All of the numbers in the following table come from calculations with MACE-MPA-0, run in MACE. They give the volume per atom and density of 7 crystals of space group P-6m2 that contain nitrogen.

```
crystal  volume per atom (Å³)  density (g/cm³)
Ta2CN                    11.3            14.29
TiTa2N3                  10.5            11.86
Zr5HfN6                  12.2             8.17
YNbN2                    12.5             6.99
Sc3InN4                  13.8             4.61
Sc3GaN4                  13.0             4.18
Sc3AlN4                  12.6             3.58
```

As a rule of thumb for this table, a larger volume per atom mostly comes with a lower density, even if not every pair of crystals follows it. We should not expect the rule to hold for every pair. For Sc3InN4 and Sc3AlN4, the volume per atom values are 13.8 Å³ and 12.6 Å³, so Sc3InN4 has the larger one, but the density values are 4.61 g/cm³ and 3.58 g/cm³, and the density of Sc3InN4 is higher.

Comparing Sc3InN4 and Sc3AlN4, we find that Sc3InN4 has the larger volume per atom but still the higher density. Density is the mean atomic mass divided by the volume per atom, and the mean atomic mass of Sc3InN4 is 38.21 u, compared with 27.23 u for Sc3AlN4. That difference in mass explains the result. Among the crystals listed, 3 contain scandium. Their volume per atom averages 13.1 Å³, compared with 11.6 Å³ for the others. If we sort the table by volume per atom, Sc3InN4 comes out on top with 13.8 Å³, and TiTa2N3 sits at the bottom with 10.5 Å³. The series Sc3AlN4 12.6 Å³, Sc3GaN4 13.0 Å³, Sc3InN4 13.8 Å³ replaces one element by the next one down its group, and the volume per atom increases with each replacement.